### Minimum direct gap, effective hole mass and effective electron mass of single layers

Calculated with LDA (VWN) in FLEUR: minimum direct gap, effective hole mass and effective electron mass of 9 single layers. The crystal structures were relaxed beforehand with PBE+D3(BJ).

```json
[
  {"crystal": "ZrNCl", "minimum direct gap (eV)": 2.1, "hole mass (mₑ)": 3.5, "electron mass (mₑ)": 0.585},
  {"crystal": "CaClF", "minimum direct gap (eV)": 3.6, "hole mass (mₑ)": 1.4, "electron mass (mₑ)": 0.839},
  {"crystal": "Bi2TeSe2", "minimum direct gap (eV)": 1.2, "hole mass (mₑ)": 0.7, "electron mass (mₑ)": 0.089},
  {"crystal": "MoS2", "minimum direct gap (eV)": 1.8, "hole mass (mₑ)": 0.6, "electron mass (mₑ)": 0.463},
  {"crystal": "MgI2", "minimum direct gap (eV)": 3.9, "hole mass (mₑ)": 0.6, "electron mass (mₑ)": 0.394},
  {"crystal": "SnS2", "minimum direct gap (eV)": 1.7, "hole mass (mₑ)": 0.4, "electron mass (mₑ)": 0.368},
  {"crystal": "WS2", "minimum direct gap (eV)": 1.9, "hole mass (mₑ)": 0.4, "electron mass (mₑ)": 0.311},
  {"crystal": "In2TeSe", "minimum direct gap (eV)": 1.0, "hole mass (mₑ)": 0.2, "electron mass (mₑ)": 0.162},
  {"crystal": "ZrSe2", "minimum direct gap (eV)": 1.0, "hole mass (mₑ)": 0.2, "electron mass (mₑ)": 0.325}
]
```

The table shows a tendency: a larger effective electron mass goes mostly with a larger minimum direct gap. ZrNCl and MgI2 go against this. ZrNCl has the larger effective electron mass (0.585 mₑ against 0.394 mₑ), yet its minimum direct gap is smaller: 2.1 eV against 3.9 eV.

The same break shows for SnS2 against WS2. With the larger effective electron mass, 0.368 mₑ against 0.311 mₑ, SnS2 still has a minimum direct gap that is smaller, 1.7 eV against 1.9 eV. Averaged over the 3 crystals that contain selenium, the minimum direct gap comes to 1.1 eV. Over the others it comes to 2.5 eV.